# Calculated change in volume per atom and substitution energy of point defects in crystals that contain carbon

For 10 point defects in crystals that contain carbon, this entry gives change in volume per atom and substitution energy as obtained from PET-OMat-S calculations in UPET 0.3.1.

```json
[
  {"crystal": "Ti5Al2C3", "crystal structure": "R-3m", "defect": "Hf-doped, cell of 40 atoms", "change in volume (%)": 1.2, "substitution energy (eV)": 0.2},
  {"crystal": "C", "crystal structure": "diamond", "defect": "Sb-doped, +0.5% biaxial strain in the (111) plane, cell of 32 atoms", "change in volume (%)": 3.6, "substitution energy (eV)": 12.2},
  {"crystal": "TaC", "crystal structure": "rock salt", "defect": "Re-doped, cell of 32 atoms", "change in volume (%)": -0.6, "substitution energy (eV)": 3.0},
  {"crystal": "SiC", "crystal structure": "Imm2", "defect": "P-doped, +2.25% biaxial strain in the (110) plane, cell of 32 atoms", "change in volume (%)": 1.4, "substitution energy (eV)": 1.0},
  {"crystal": "TaNbC2", "crystal structure": "P-3m1", "defect": "Mo-doped, cell of 32 atoms", "change in volume (%)": -0.6, "substitution energy (eV)": 0.8},
  {"crystal": "Ti2InC", "crystal structure": "P6_3/mmc", "defect": "Mg-doped, cell of 32 atoms", "change in volume (%)": 0.1, "substitution energy (eV)": 0.7},
  {"crystal": "CrC", "crystal structure": "rock salt", "defect": "Nb-doped, cell of 32 atoms", "change in volume (%)": 2.9, "substitution energy (eV)": -0.2},
  {"crystal": "Ta2AlC", "crystal structure": "P6_3/mmc", "defect": "Zn-doped, cell of 32 atoms", "change in volume (%)": 0.0, "substitution energy (eV)": 0.5},
  {"crystal": "GeSiC2", "crystal structure": "P-4m2", "defect": "N-doped, cell of 32 atoms", "change in volume (%)": -0.8, "substitution energy (eV)": -0.9},
  {"crystal": "TiC", "crystal structure": "P6_3/mmc", "defect": "P-doped, cell of 32 atoms", "change in volume (%)": 3.1, "substitution energy (eV)": 0.5}
]
```

The change in volume per atom ranges from -0.8 % for N-doped GeSiC2 to 3.6 % for Sb-doped C. The change in volume per atom gives little guide to the substitution energy here. The 3 crystals that contain tantalum have a mean change in volume per atom of -0.4 %. The others average 1.6 %.

Defect energies are given for neutral defects, with atoms exchanged with the pure elements.